Computed Fermi velocity and density of states near the Fermi level of crystals of two elements

We run LDA calculations in GPAW 26.7.0 with local orbitals on 10 crystals of two elements and collect their Fermi velocity and density of states near the Fermi level in the table below. Before these calculations, we relax the crystal structures with a different method, PBEsol. One column is not a calculated result: the mean atomic mass, which we read off the formula.

```
crystal	mean Fermi velocity (×10⁵ m/s)	DOS within 0.2 eV of the Fermi level (states/eV per atom)	mean atomic mass (u)
V3N (P-6m2)	2.31	1.1	41.71
MnCo (CsCl type)	3.01	1.0	56.94
NbCu (CsCl type)	4.30	0.7	78.23
GaAs (NiAs type)	9.10	0.4	72.32
ZrCu (CsCl type)	3.16	1.3	77.39
ZnCu (CsCl type)	13.88	0.2	64.46
Cd3N (P-6m2)	4.74	0.6	87.81
HfCu (CsCl type)	2.77	1.4	121.02
TiCu (CsCl type)	2.28	1.4	55.71
MnTe (NiAs type)	2.86	0.5	91.27
```

Look at TiCu 1.4 states/eV per atom, ZrCu 1.3 states/eV per atom, HfCu 1.4 states/eV per atom. Only one element changes, down a group, yet the density of states near the Fermi level doesn't keep going the same way. When the density of states near the Fermi level goes up, the Fermi velocity mostly goes down. Not every pair follows it. NbCu has a density of states near the Fermi level of 0.7 states/eV per atom and MnTe one of 0.5 states/eV per atom, but the Fermi velocity of NbCu is 4.30 ×10⁵ m/s, which is higher than the 2.86 ×10⁵ m/s of MnTe.